The table below lists the density of states near the Fermi level and work function of 16 films that contain germanium. All values were calculated with PBEsol in Quantum ESPRESSO.

| crystal | crystal structure | film | DOS within 0.2 eV of the Fermi level (states/eV per atom) | work function (eV) |
|---|---|---|---|---|
| Ni2SiGe(010) | P2_1/m | 8.5 Å | 0.418 | 4.796 |
| AlCo2Ge(110) | – | 8 Å, Ge at the surface | 0.627 | 4.942 |
| MoGe2(001) | – | 8 Å, Ge at the surface | 0.704 | 4.460 |
| Ti2Ga3Ge3(100) | – | 8 Å, Ge at the surface | 0.478 | 4.295 |
| CoNiSiGe(010) | Pmc2_1 | 11.6 Å | 0.357 | 4.374 |
| Pt4Si2GePb(001) | – | 7 Å, Pb at the surface | 0.386 | 4.391 |
| Sr5Zn2Si5Ge3(11-20) | – | 11 Å, Zn at the surface | 0.435 | 3.361 |
| Fe5Ge3Sn2(10-10) | – | 7 Å, Sn at the surface | 0.864 | 4.401 |
| Ba2SiGe(010) | Amm2 | 5.0 Å | 1.184 | 2.304 |
| CdNiGeSn(10-10) | – | 7 Å, Ge at the surface | 0.490 | 4.340 |
| NbReGe4(100) | C2/m | 8.3 Å | 0.663 | 4.674 |
| VGaGe2(11-20) | P3m1 | 4.1 Å | 0.562 | 4.455 |
| WMoSi2Ge2(110) | C2/m | 12.0 Å | 0.460 | 4.979 |
| ScGe(001) | Cmcm | 9.3 Å | 0.492 | 3.792 |
| TiPt2Ge3(010) | – | 12 Å, Ti at the surface | 0.697 | 3.392 |
| CoAuSiGe(100) | Pmn2_1 | 5.4 Å | 0.640 | 4.609 |

We find no clear connection between density of states near the Fermi level and work function among these crystals. Of the crystals in the table, 3 contain nickel. Their mean density of states near the Fermi level is 0.422 states/eV per atom, whereas the remaining crystals have a mean of 0.630 states/eV per atom. The density of states near the Fermi level ranges from 0.357 states/eV per atom for CoNiSiGe(010) to 1.184 states/eV per atom for Ba2SiGe(010).